Below are the distance to the site's neighbours, gap between filled and empty levels and change in volume per atom of 13 cadmium-doped crystals. None of these numbers comes from experiment. They were all calculated in the unnamed code at the r2SCAN level.

| crystal | crystal structure | defect | mean distance to neighbours (Å) | gap between filled and empty levels (eV) | change in volume (%) |
|---|---|---|---|---|---|
| NaSrIn3P4 | P-43m | Cd-doped, cell of 36 atoms | 2.539 | 0.000 | 1.4 |
| Cu3N | ReO3 type | Cd-doped, cell of 32 atoms | 2.640 | 0.000 | 0.2 |
| LiNb3O8 | Cmcm | Cd-doped, cell of 48 atoms | 2.044 | 0.000 | 2.2 |
| Mg2InCuS4 | I-42m | Cd-doped, cell of 32 atoms | 2.544 | 0.000 | 3.3 |
| InB3Sb2P2 | R3m | Cd-doped, cell of 32 atoms | 2.464 | 0.000 | -0.8 |
| TiAl2O5 | Cmcm | Cd-doped, cell of 48 atoms | 2.177 | 0.411 | 3.5 |
| Cu2HgGeS4 | Pmn2_1 | Cd-doped, cell of 32 atoms | 2.552 | 0.447 | -0.1 |
| Zn3P2 | P4_2/nmc | Cd-doped, cell of 40 atoms | 2.597 | 0.653 | 1.4 |
| ZnCu2SiSe4 | Pmn2_1 | Cd-doped, cell of 32 atoms | 2.641 | 0.884 | 1.5 |
| Y2ZnNiO6 | R-3 | Cd-doped, cell of 40 atoms | 2.210 | 1.375 | 3.7 |
| ZnGa2S4 | P-42m | Cd-doped, cell of 28 atoms | 2.506 | 2.449 | 2.2 |
| Mg2ZnSe2S | Cmc2_1 | Cd-doped, cell of 48 atoms | 2.579 | 3.068 | 1.0 |
| TiZnO3 | R-3 | Cd-doped, cell of 40 atoms | 2.254 | 3.495 | 1.9 |

Look at the 6 crystals that contain zinc. On average their gap between filled and empty levels is 1.987 eV. For all the others it is 0.123 eV. In this table, knowing the change in volume per atom of a crystal tells you little about its gap between filled and empty levels. The two are not clearly linked.